The mean nearest-neighbour distance, effective electron mass and density of 9 crystals that contain lead in this table come from r2SCAN calculations in VASP. The atomic mass column is taken from the chemical formula alone.

\begin{tabular}{lrrrrr}
\hline
crystal & structure & mean atomic mass (u) & mean nearest-neighbour distance (Å) & electron mass (mₑ) & density (g/cm³) \\
\hline
KPb2PCl2 & P-6m2 & 93 & 3.02 & 0.572 & 5.308 \\
GePb3Te4 & R3m & 151 & 2.99 & 0.185 & 7.320 \\
HgPbS2 & R-3m & 118 & 2.84 & 0.193 & 8.261 \\
HgPb3Se2S2 & Cm & 131 & 2.74 & 0.318 & 6.600 \\
Hg2Pb6Se5S3 & Pm & 133 & 2.74 & 0.202 & 7.781 \\
NbPb2BiO6 & Pmm2 & 81 & 2.08 & 0.571 & 7.958 \\
Hf2TiPb3O9 & Pm & 78 & 2.06 & 1.331 & 9.453 \\
GePb2O6 & C222 & 65 & 1.88 & 0.335 & 4.880 \\
Si2PbN4 & P2\_1/m & 46 & 1.78 & 0.433 & 5.859 \\
\hline
\end{tabular}

- Crystals with a higher mean atomic mass mostly have a larger mean nearest-neighbour distance as well.
- Compare Hg2Pb6Se5S3 and KPb2PCl2: the mean atomic mass is higher for Hg2Pb6Se5S3 (133 u, against 93 u), but the mean nearest-neighbour distance is smaller (2.74 Å, against 3.02 Å).
- Mean nearest-neighbour distance ranges from 1.78 Å for Si2PbN4 to 3.02 Å for KPb2PCl2.